Here we gather the calculated density of states near the Fermi level and formation energy of 14 crystals of space group Cm. Every value was obtained with r2SCAN using the unnamed code. Calculations of this kind do not show whether all of these crystals can actually be made, and some of them exist only on paper.

| crystal | DOS within 0.2 eV of the Fermi level (states/eV per atom) | formation energy (eV/atom) |
|---|---|---|
| CdCu2SiSeO3 | 0.1 | −1.222 |
| In4SbPN2 | 0.2 | 0.114 |
| Si6SnC3 | 0.2 | 0.497 |
| SiSnPb8 | 0.2 | 0.218 |
| Ta3CN2 | 0.5 | −1.014 |
| TaSi3C4 | 0.3 | 0.441 |
| Si3GeC4 | 0.1 | 0.677 |
| Ni3Ag2Sn2 | 0.6 | 0.089 |
| Si3SnC4 | 0.2 | 0.806 |
| Al5NiCu4 | 0.2 | −0.331 |
| Ga3BAs3N | 0.1 | −0.142 |
| Si3Sn | 0.4 | 0.497 |
| Nb4As3P | 0.1 | −0.874 |
| Ga3Sn | 0.2 | 0.071 |

No clear trend emerges when the formation energy is set against the density of states near the Fermi level for the crystals listed here.